Point defects in crystals that contain magnesium compared by defect formation energy, maximum shift of a host atom and outward shift of the neighbours

Calculations with PET-OMAD-S in UPET give the defect formation energy, maximum shift of a host atom and outward shift of the neighbours of 17 point defects in crystals that contain magnesium, collected in the table below.

| crystal | crystal structure | defect | defect formation energy (eV) | max. shift of a host atom (Å) | mean outward shift of neighbours (Å) |
|---|---|---|---|---|---|
| MgZn2SeS2 | P3m1 | Se-on-Mg antisite, +1.5% biaxial strain in the (0001) plane, cell of 24 atoms | 4.457 | 0.17 | 0.109 |
| MgZn2CdS4 | Pm | S vacancy (next to 1 Cd, 2 Mg and 1 Zn), cell of 31 atoms | 3.325 | 0.76 | -0.299 |
| MgIr2Si | Heusler | Ir-on-Mg antisite, cell of 32 atoms | 2.663 | 0.01 | 0.003 |
| MgCd3S4 | Amm2 | S vacancy (next to 4 Cd), cell of 31 atoms | 2.601 | 0.55 | -0.403 |
| MgZnCdHgTe4 | I-4 | Cd vacancy, cell of 31 atoms | 2.177 | 0.30 | -0.288 |
| MgAg | P3m1 | Mg vacancy (site 6 of 6), cell of 47 atoms | 1.095 | 0.07 | -0.022 |
| Mg6SnAs | Amm2 | Mg vacancy (next to 10 Mg and 2 Sn), cell of 31 atoms | 0.224 | 0.96 | -0.135 |
| MgCdAg2 | Heusler | Cd-on-Ag antisite, cell of 32 atoms | 0.180 | 0.07 | 0.049 |
| Mg6CuSb | Amm2 | Cu vacancy, cell of 31 atoms | 0.177 | 0.13 | 0.030 |
| Mg5In | P-62m | In-on-Mg antisite (next to 2 In and 10 Mg), cell of 36 atoms | 0.133 | 0.06 | 0.002 |
| MgZnCdTe3 | P3m1 | Zn-on-Cd antisite, cell of 24 atoms | -0.040 | 0.14 | -0.132 |
| Mg3Sn | P6_3/mmc | Sn-on-Mg antisite, cell of 24 atoms | -0.130 | 0.13 | 0.018 |
| Rb2Mg2BiSb | P4mm | Sb-on-Bi antisite, cell of 24 atoms | -0.290 | 0.04 | -0.011 |
| Na4MgAu | I422 | Au-on-Na antisite, cell of 24 atoms | -0.441 | 1.01 | -0.092 |
| MgAgSb | P4/nmm | Mg-on-Ag antisite, cell of 24 atoms | -0.445 | 0.22 | 0.034 |
| Mg4Pd3 | R-3 | Mg vacancy (next to 2 Mg and 6 Pd), cell of 27 atoms | -0.953 | 2.47 | -0.306 |
| CaMgHf2P4 | P4/mmm | Ca-on-Mg antisite, cell of 64 atoms | -1.155 | 0.08 | 0.075 |

In this table, outward shift of the neighbours and defect formation energy show no clear relation to each other. On average, the defect formation energy comes to 3.461 eV for the 3 crystals that contain sulfur, and to 0.228 eV for the rest. The Se-on-Mg antisite in MgZn2SeS2 tops the list for defect formation energy with 4.457 eV, while the Ca-on-Mg antisite in CaMgHf2P4 comes last with -1.155 eV.

All defects here are neutral, and their energies refer to atoms exchanged with the pure elements.